Listed are 8 point defects in crystals that contain sulfur. For each, change in volume per atom and maximum gap near the Fermi level were calculated with r2SCAN+D3(BJ), using the unnamed code.

```
crystal,crystal structure,defect,change in volume (%),max. gap near the Fermi level (eV)
Sb2AsS2,C2/m,"Pb-doped, cell of 30 atoms",2.00,0.24
WS2,P6_3/mmc,"Lu-doped, cell of 24 atoms",3.34,0.34
HfS2,CdI2 type,12.5% Ge,-2.69,0.35
Bi2Te2S,R-3m,"Sb-doped, cell of 35 atoms",-1.20,0.45
Zr2Sn2SeS7,P3m1,3.57% Br,0.39,0.66
Ga8Se5S3,P3m1,"Zn-doped, cell of 48 atoms",-0.82,0.97
MoS2,P6_3/mmc,"Se-doped, cell of 24 atoms",0.97,0.98
Sb2S3,Pnma,"Se-doped, cell of 40 atoms",0.56,1.48
```

There is no evident relation between change in volume per atom and maximum gap near the Fermi level among these crystals.